## Results for crystals that contain oxygen: minimum direct gap and effective electron mass

The table below lists the minimum direct gap and effective electron mass of 6 crystals that contain oxygen, which I calculated with HSE06+D3(BJ) in VASP. Before these runs, the structures had already been relaxed with r2SCAN+D3(BJ). The mean atomic mass was derived from the formula rather than from the runs.

```
crystal             minimum direct gap (eV)  electron mass (mₑ)  mean atomic mass (u)
H16C11O2 (P-1)                        4.061                 1.0                     6
BaP2H4O4 (Ccce)                       6.736                 0.7                    24
HgH3CSO3 (C2/c)                       4.332                 0.6                    33
RuO4 (C2/c)                           3.571                 2.2                    33
SnO (Pmn2_1)                          2.758                 0.3                    67
Cu2Bi2SeSO2 (P4mm)                    1.490                 0.3                    86
```

Crystals with a larger minimum direct gap mostly had a lower mean atomic mass. This did not hold for BaP2H4O4 compared with H16C11O2. With a larger minimum direct gap of 6.736 eV against 4.061 eV, BaP2H4O4 still had a higher mean atomic mass, 24 u against 6 u.